# Crystals of four elements and their elastic constant C12, transverse speed of sound and elastic constant C13

Here are 9 crystals of four elements, and for each one we've got the elastic constant C12, transverse speed of sound and elastic constant C13, computed with r2SCAN+rVV10 using the unnamed code.

| crystal | C12 (GPa) | transverse speed of sound (km/s) | C13 (GPa) |
|---|---|---|---|
| Ba3BPO3 (P6_3/mmc) | 39.43 | 2.6 | 26.8 |
| AlGaSbAs (R3m) | 39.28 | 2.9 | 31.5 |
| Li2MnCoP2 (P-4m2) | 52.38 | 3.7 | 45.0 |
| ZrTiPb2O6 (P4mm) | 82.89 | 2.6 | 89.2 |
| YGaInN3 (P3m1) | 159.58 | 3.2 | 99.4 |
| Sr2CuTeO6 (I4/m) | 90.40 | 3.0 | 100.2 |
| SrHfAl2O6 (P4/mmm) | 152.65 | 4.7 | 119.8 |
| MgHfAl2O6 (P4/mmm) | 116.25 | 4.6 | 126.8 |
| HfAl2SnO6 (P4/mmm) | 160.74 | 4.3 | 130.6 |

The highest elastic constant C12 in the table belongs to HfAl2SnO6, at 160.74 GPa, and the lowest to AlGaSbAs, at 39.28 GPa. In most cases, a crystal with a higher elastic constant C13 also has a higher elastic constant C12. It doesn't hold for MgHfAl2O6 compared with YGaInN3. Its elastic constant C13 is higher (126.8 GPa against 99.4 GPa), yet its elastic constant C12, at 116.25 GPa, is lower than that of YGaInN3, at 159.58 GPa. Of the crystals listed, 3 contain hafnium. Their elastic constant C12 averages 143.21 GPa, against 77.33 GPa for the remaining ones. YGaInN3 and Sr2CuTeO6 show that matching elastic constant C13 doesn't mean matching elastic constant C12: 99.4 GPa and 100.2 GPa for elastic constant C13, but 159.58 GPa and 90.40 GPa for elastic constant C12.